**Computed density and lattice parameter a for crystals of space group P3m1 that contain nitrogen**

For 12 crystals of space group P3m1 that contain nitrogen, the density and lattice parameter a were calculated with rev-vdW-DF2 using VASP, and the results are collected in the table below. The column for the mean atomic mass is derived from the formula of each crystal rather than from the calculations.

```
crystal,mean atomic mass (u),density (g/cm³),a (Å)
Bi4IN,162.80,9.410,3.945
In4IN,100.03,6.744,3.634
Ga3SbN2,59.82,5.977,3.188
GaB3Sb2N2,46.71,6.114,3.019
P4IN,44.13,3.659,3.193
In3B3AsN5,43.49,6.214,2.935
Al2Ga2AsN3,38.79,4.538,3.111
InH2N,32.71,4.136,3.567
YAlBN3,28.12,4.377,3.070
PN2Cl,23.61,3.461,2.808
Al2GaB3N6,20.01,4.014,2.805
Al2B4P3N3,19.35,2.655,2.944
```

A tendency can be observed for the lattice parameter a to be larger in crystals whose mean atomic mass is higher, though not without exceptions. GaB3Sb2N2 departs from this tendency: its mean atomic mass is higher than that of InH2N (46.71 u against 32.71 u), yet its lattice parameter a is smaller (3.019 Å against 3.567 Å). The same irregularity appears for In3B3AsN5 relative to YAlBN3. Here In3B3AsN5 has the higher mean atomic mass of the two, with 43.49 u against 28.12 u, and yet its lattice parameter a is smaller, amounting to 2.935 Å as against 3.070 Å for YAlBN3. The largest lattice parameter a in the table belongs to Bi4IN, at 3.945 Å, while the smallest is that of Al2GaB3N6, at 2.805 Å.